Mean nearest-neighbour distance and formation energy across crystals that contain oxygen

For 12 crystals that contain oxygen, the table gives mean nearest-neighbour distance and formation energy. Everything in it was computed with MS-B86bl in VASP 6.6.1.

| crystal | structure | mean nearest-neighbour distance (Å) | formation energy (eV/atom) |
|---|---|---|---|
| Ba2ZrTiO6 | Fm-3m | 2.1975 | -3.14 |
| Pr2SeO2 | P-3m1 | 2.5194 | -3.07 |
| Ti3SnO8 | Immm | 1.9770 | -2.59 |
| TiSi3O8 | Pmmm | 1.7966 | -2.56 |
| MgHg2O3 | P3m1 | 2.1021 | -0.82 |
| YAlCO | P6_3mc | 2.0109 | -1.66 |
| Y6Al2O | Fm-3m | 2.6001 | -0.79 |
| TiSn3O8 | Immm | 2.0212 | -1.88 |
| Ba2TiSnO6 | Fm-3m | 2.1873 | -2.59 |
| Cu6SiO8 | F-43m | 1.8316 | -0.50 |
| CaTiO3 | R-3 | 1.9918 | -3.04 |
| Si3SnO8 | Pmmm | 1.8115 | -2.11 |

As far as this table goes, the mean nearest-neighbour distance doesn't follow the formation energy in any consistent way. The mean nearest-neighbour distance ranges from 1.7966 Å for TiSi3O8 up to 2.6001 Å for Y6Al2O. Whether each of these crystals can actually be made isn't something these calculations reveal, and some of them exist only on paper.